**Point defects in crystals that contain sulfur: gap between filled and empty levels and maximum atomic spin moment**

Unnamed-code calculations at the r2SCAN level provide the gap between filled and empty levels and maximum atomic spin moment listed here for 7 point defects in crystals that contain sulfur. Structures used here come from an earlier relaxation with r2SCAN+rVV10.

| crystal | crystal structure | defect | gap between filled and empty levels (eV) | max. spin moment of an atom (μB) |
|---|---|---|---|---|
| CrSBr | Pmmn | S vacancy, cell of 35 atoms | 0.030 | 3.10 |
| Sb2S3 | Pnma | V-doped, cell of 40 atoms | 0.561 | 1.87 |
| ZrS2 | CdI2 type | W-doped, cell of 27 atoms | 0.000 | 1.11 |
| SiS2 | Ibam | Bi-doped, cell of 48 atoms | 0.387 | 0.27 |
| PdGeS3 | C2/m | Bi-doped, cell of 30 atoms | 0.261 | 0.26 |
| HfS2 | CdI2 type | Au-doped, cell of 27 atoms | 0.396 | 0.23 |
| SnS2 | CdI2 type | Ag-doped, cell of 27 atoms | 0.000 | 0.19 |

There is no clear link between gap between filled and empty levels and maximum atomic spin moment among these crystals.